Crystals of space group Pm that contain tin and their calculated band gaps

For 6 crystals of space group Pm that contain tin, the table gives the band gaps as obtained from rev-vdW-DF2 calculations carried out with VASP 6.6.1. The crystal structures used here had been relaxed beforehand with PBEsol. The mean atomic mass in the table is not a result of the calculations but follows directly from the chemical formula.

```json
[
  {"crystal": "Ge5SnN8", "band gap (eV)": 1.5, "mean atomic mass (u)": 42.42},
  {"crystal": "Si2GeSn3N8", "band gap (eV)": 1.3, "mean atomic mass (u)": 42.64},
  {"crystal": "GeSn5N8", "band gap (eV)": 0.3, "mean atomic mass (u)": 55.59},
  {"crystal": "Ge5Sn3", "band gap (eV)": 0.0, "mean atomic mass (u)": 89.91},
  {"crystal": "SnGeSiC", "band gap (eV)": 0.0, "mean atomic mass (u)": 57.86},
  {"crystal": "Ge3SnSe4", "band gap (eV)": 0.0, "mean atomic mass (u)": 81.56}
]
```

The 3 crystals that contain nitrogen have a mean band gap of 1.0 eV, compared with 0.0 eV for the rest. On the whole, the mean atomic mass is lower where the band gap is larger.